The table lists the mean nearest-neighbour distance and density of 9 crystals that contain arsenic, calculated with PBE in SIESTA. Values of the mean atomic mass were obtained from the formula, not from the calculations.

| crystal | mean atomic mass (u) | mean nearest-neighbour distance (Å) | density (g/cm³) |
|---|---|---|---|
| CaInAs (P-62m) | 76.61 | 3.071 | 4.80 |
| Al6Sb3As2P (Pmm2) | 59.00 | 2.532 | 3.69 |
| BaNiPdAs2 (P2_1/m) | 90.46 | 2.643 | 6.99 |
| Al5Sb2As2P (R3m) | 55.92 | 2.508 | 3.61 |
| Al3InAs2P2 (C2) | 50.94 | 2.442 | 3.58 |
| Al2Ga2SbAs3 (R3m) | 67.49 | 2.523 | 4.37 |
| MgRuAs2 (R3m) | 68.80 | 2.441 | 4.68 |
| Ca2AsBr (P3m1) | 58.75 | 2.906 | 3.07 |
| AlGa3SbAsP2 (R3m) | 61.85 | 2.457 | 4.24 |

Of the crystals in the table, BaNiPdAs2 has the highest density (6.99 g/cm³) and Ca2AsBr the lowest density (3.07 g/cm³). For most pairs of crystals in the table, the one with the higher mean atomic mass also has the higher density. Ca2AsBr and Al5Sb2As2P do not follow this trend. Ca2AsBr has the higher mean atomic mass (58.75 u against 55.92 u), but its density is lower (3.07 g/cm³ against 3.61 g/cm³). Since density is mean atomic mass over volume per atom, Ca2AsBr is less dense than Al5Sb2As2P despite its heavier atoms: they take up more room (31.8 Å³ against 25.7 Å³). For the 4 crystals that contain phosphorus, the mean density is 3.78 g/cm³. For the remaining crystals it is 4.78 g/cm³. These results do not show that every listed crystal can be prepared. Some of the structures are hypothetical.